## Crystals that contain rhenium compared by minimum direct gap, mean nearest-neighbour distance, density and formation energy

For 6 crystals that contain rhenium, we calculated the minimum direct gap, mean nearest-neighbour distance, density and formation energy with PBE+D3(BJ), using VASP. The results are collected in the table that follows.

```
crystal      structure  minimum direct gap (eV)  mean nearest-neighbour distance (Å)  density (g/cm³)  formation energy (eV/atom)
Re3Te2Se2Br        P-1                    0.795                                2.572            8.791                      −0.297
VReTeS3         Pmn2_1                    0.743                                2.400            6.990                      −0.721
Ta2Re2Se3S5         Pm                    1.244                                2.435            8.416                      −0.866
TaReMo2S8         Pmm2                    1.399                                2.400            6.454                      −1.007
TaReMo2S8         Imm2                    1.496                                2.400            6.454                      −1.007
NbReMo2S8         Imm2                    1.494                                2.399            5.773                      −1.010
```

- The density ranges from 5.773 g/cm³ for NbReMo2S8 up to 8.791 g/cm³ for Re3Te2Se2Br.
- As a rule of thumb, the density follows the mean nearest-neighbour distance here. A crystal whose mean nearest-neighbour distance is larger mostly has a density that is higher.
- On average, the density is 6.227 g/cm³ for the 3 crystals that contain molybdenum and 8.066 g/cm³ for the remaining ones.